Debye temperature, elastic constant C33 and elastic constant C12 of crystals that contain titanium

I calculated the Debye temperature, elastic constant C33 and elastic constant C12 of 9 crystals that contain titanium with MACE-MPA-0 in MACE, and the table below lists the results.

```
crystal	elastic Debye temperature (K)	C33 (GPa)	C12 (GPa)
Ti3CrW2N6 (P-6)	412	531.8	256.2
Sr3Ti2SnO9 (P-3m1)	596	282.6	98.6
Sr3Ti2RuO9 (P-3m1)	558	271.0	111.2
Ti2NiPtGe2 (R3m)	342	241.1	111.7
TiAl6Co (P-6m2)	504	226.1	116.7
TiO2 (I4_1/amd)	568	190.7	160.2
Ti2AlGa (P4/mmm)	495	179.9	51.0
CaMgTi2P4 (P4/mmm)	482	178.1	24.6
Li5TiAs2N (P4/mmm)	458	160.8	21.9
```

Knowing the Debye temperature of a crystal in this table tells me little about its elastic constant C33. The highest Debye temperature here belongs to Sr3Ti2SnO9, at 596 K. At the other end is Ti2NiPtGe2, with 342 K. Whether all of these crystals can be made is not something these calculations show. Some of them have only been proposed on paper.